With GPAW, the work function and density of states near the Fermi level were computed at the RPBE level for 14 films that contain nitrogen, which are collected in the following table. Relaxed structures from PBEsol served as input for the calculations reported here.

| crystal | crystal structure | film | work function (eV) | DOS within 0.2 eV of the Fermi level (states/eV per atom) |
|---|---|---|---|---|
| HfN(001) | rock salt | 13.5 Å | 2.1 | 0.266 |
| TiGaN2(001) | – | 8 Å, Ti at the surface | 2.2 | 0.410 |
| HfTiN2(110) | P4/mmm | 4.4 Å | 2.5 | 0.531 |
| Ti7C2N5(100) | C2/m | 9.4 Å | 2.9 | 0.332 |
| Ti4CN(100) | I-4m2 | 8.3 Å | 3.3 | 0.551 |
| NbN(10-10) | – | 10 Å, Nb at the surface | 3.5 | 0.478 |
| Ta3Nb2N5(11-20) | – | 7 Å, Nb at the surface | 3.9 | 0.514 |
| TaNb3N4(10-10) | – | 10 Å, Ta at the surface | 3.9 | 0.451 |
| Ga3Sb2N(100) | I-4m2 | 7.8 Å | 4.0 | 0.161 |
| InN(110) | – | 8 Å, In at the surface | 4.2 | 0.233 |
| TaN(11-20) | – | 9 Å, Ta at the surface | 4.3 | 0.498 |
| Ta2WN3(11-20) | – | 9 Å, W at the surface | 4.6 | 0.450 |
| Ta3W2N5(11-20) | – | 7 Å, W at the surface | 4.6 | 0.520 |
| Al2In3N5(110) | – | 8 Å, Al at the surface | 4.8 | 0.245 |

In this table, the work function does not follow the density of states near the Fermi level in any clear way.